For 18 crystals that contain antimony, the formation energy and mean nearest-neighbour distance were computed with PET-OMAD-S using UPET 0.3.1, and the results are collected in the following table. Mean atomic masses were derived from the formulas and are not outputs of the calculations.

| crystal | structure | formation energy (eV/atom) | mean nearest-neighbour distance (Å) | mean atomic mass (u) |
|---|---|---|---|---|
| Al4Sb2AsP | R3m | -0.25 | 2.492 | 57.2 |
| LaRu4Sb12 | Im-3 | -0.35 | 2.659 | 117.9 |
| In6Sb2AsP3 | P3m1 | -0.12 | 2.607 | 91.7 |
| CsSb | P2_1/c | -0.47 | 3.303 | 127.3 |
| ScGeSbS4 | I-4m2 | -0.79 | 2.603 | 52.5 |
| GaSb | rock salt | 0.03 | 2.849 | 95.7 |
| Al2Ga3Sb3As2 | R3m | -0.21 | 2.540 | 77.8 |
| Al3Ga2Sb2As3 | Cm | -0.24 | 2.496 | 68.9 |
| Li4Sb3Br3 | Cm | -0.85 | 2.610 | 63.3 |
| NaLi2Sb | Heusler | -0.59 | 2.931 | 39.7 |
| Ga2In4Sb5P | P3m1 | -0.08 | 2.663 | 103.2 |
| LiMgPdSb | F-43m | -0.60 | 2.802 | 64.9 |
| NaSbS3 | R3c | -0.30 | 2.523 | 48.2 |
| Ga3InSb4 | P-4m2 | -0.10 | 2.673 | 101.4 |
| La5Sb3 | P6_3/mcm | -0.97 | 3.256 | 132.5 |
| Ga3InSbAs3 | Cm | -0.21 | 2.499 | 83.8 |
| Ba2AgSb | Heusler | -0.67 | 3.547 | 126.1 |
| Ga5Sb4As | P4/mmm | 0.12 | 2.969 | 91.1 |

The lowest formation energy was calculated for La5Sb3, -0.97 eV/atom, whereas Ga5Sb4As reaches the highest formation energy in the set, 0.12 eV/atom. When the mean nearest-neighbour distance is compared with the formation energy across the table, no systematic trend emerges. The 7 crystals that contain gallium have a mean formation energy of -0.10 eV/atom, against -0.54 eV/atom for the rest.